### Computed maximum gap near the Fermi level and distance to the site's neighbours in point defects in crystals that contain aluminium

The table below lists the maximum gap near the Fermi level and distance to the site's neighbours of 12 point defects in crystals that contain aluminium, all calculated with LDA in VASP 6.6.1.

| crystal | crystal structure | defect | max. gap near the Fermi level (eV) | mean distance to neighbours (Å) |
|---|---|---|---|---|
| Sc2AlN3 | Cmcm | Ga-doped, cell of 24 atoms | 0.3 | 2.183 |
| Al2BiSb | R3m | Te-doped, cell of 28 atoms | 0.4 | 2.762 |
| AlAs | zinc blende | 25% Sn | 0.5 | 2.653 |
| Al4Ga2As5P | P3m1 | Ge-doped, cell of 36 atoms | 0.6 | 2.415 |
| AlGa5AsP5 | Pm | Ge-doped, cell of 24 atoms | 0.8 | 2.384 |
| ZnAlInS4 | I-4 | Ge-doped, cell of 35 atoms | 1.5 | 2.399 |
| Al4AsP3 | Pm | S-doped, cell of 32 atoms | 1.5 | 2.427 |
| Al5GaN6 | Cm | 20% Sn | 2.0 | 2.138 |
| ScZnAlO4 | R3m | In-doped, cell of 28 atoms | 2.8 | 2.158 |
| Al5Ga3N8 | Cm | 6.25% C | 2.9 | 1.942 |
| GaAl3N4 | P3m1 | C-doped, cell of 32 atoms | 3.0 | 1.943 |
| AlN | wurtzite | Ga-doped, cell of 48 atoms | 4.2 | 1.929 |

The maximum gap near the Fermi level and the distance to the site's neighbours broadly move in opposite directions: where the maximum gap near the Fermi level is larger, the distance to the site's neighbours is usually smaller. Among the departures from this tendency is S-doped Al4AsP3. Its maximum gap near the Fermi level of 1.5 eV exceeds the 0.3 eV of Ga-doped Sc2AlN3, whereas its distance to the site's neighbours (2.427 Å) is larger than the 2.183 Å found for Ga-doped Sc2AlN3. Of all entries, Te-doped Al2BiSb shows the largest distance to the site's neighbours and Ga-doped AlN the smallest. If we separate the 5 crystals that contain nitrogen from the rest, their mean distance to the site's neighbours is 2.027 Å, against 2.457 Å for the others.